## Crystals of space group Immm compared by bulk modulus, shear modulus, minimum direct gap and maximum zone-centre phonon frequency without LO shift

The table lists bulk modulus, shear modulus, minimum direct gap and maximum zone-centre phonon frequency without LO shift for 9 crystals of space group Immm. All values were calculated with PBE in VASP 6.6.1.

```
crystal  bulk modulus (GPa)  shear modulus (GPa)  minimum direct gap (eV)  max. phonon at Γ, no LO shift (cm⁻¹)
LiC                      42                28.47                     3.56                                  1882
Pb5Se4S                  48                27.65                     0.44                                   180
Sc2BiN3                 163                98.72                     1.19                                   490
ZrHf3O8                 209               100.97                     3.72                                   770
Zr3GeO8                 192                91.91                     2.08                                   764
Sc2InN3                 184               117.65                     1.63                                   532
Ga2InN3                 184               109.14                     0.37                                   549
Sc2AlN3                 208               147.50                     1.62                                   611
Sc2GaN3                 196               116.33                     1.71                                   578
```

At the top of the minimum direct gap range is ZrHf3O8, with 3.72 eV. At the bottom is Ga2InN3, with 0.37 eV. The maximum zone-centre phonon frequency without LO shift and the minimum direct gap tend to rise together. Crystals with a higher maximum zone-centre phonon frequency without LO shift mostly have a larger minimum direct gap. Ga2InN3 and Sc2BiN3 form an exception. Ga2InN3 has a higher maximum zone-centre phonon frequency without LO shift (549 cm⁻¹ against 490 cm⁻¹). Its minimum direct gap is smaller all the same (0.37 eV against 1.19 eV).